Calculated values of formation energy, density, Poisson's ratio and volume per atom across crystals of space group R3

Using MACE-MPA-0 as implemented in MACE 0.3.16, we computed the formation energy, density, Poisson's ratio and volume per atom of 8 crystals of space group R3. The table below summarizes these values.

| crystal | formation energy (eV/atom) | density (g/cm³) | Poisson's ratio | volume per atom (Å³) |
|---|---|---|---|---|
| La3ScO6 | -3.5229 | 5.195 | 0.3001 | 17.8 |
| LuAlGa2O6 | -2.6868 | 6.969 | 0.3098 | 10.4 |
| GdAlGa2O6 | -2.6330 | 6.535 | 0.3075 | 10.7 |
| ScGa2InO6 | -2.3098 | 5.856 | 0.3075 | 11.2 |
| Zn4Si2GeSnO12 | -1.9224 | 5.671 | 0.4100 | 10.3 |
| LiHgAs3O6 | -1.2145 | 4.046 | 0.3393 | 19.7 |
| Ir8Si7Ge | -0.5432 | 14.023 | 0.3314 | 13.4 |
| Pd4SeS7 | -0.2030 | 5.665 | 0.3849 | 17.8 |

The highest Poisson's ratio in the table belongs to Zn4Si2GeSnO12 (0.4100), and the lowest belongs to La3ScO6 (0.3001). As a rule, though not without exceptions, a higher formation energy goes along with a higher Poisson's ratio in this set. The trend does not hold for Ir8Si7Ge and Zn4Si2GeSnO12. Although the formation energy of Ir8Si7Ge, -0.5432 eV/atom, is higher than that of Zn4Si2GeSnO12, -1.9224 eV/atom, its Poisson's ratio is lower, at 0.3314 against 0.4100. Averaged over the 3 crystals that contain gallium, the Poisson's ratio is 0.3083, compared with 0.3531 for the remaining ones.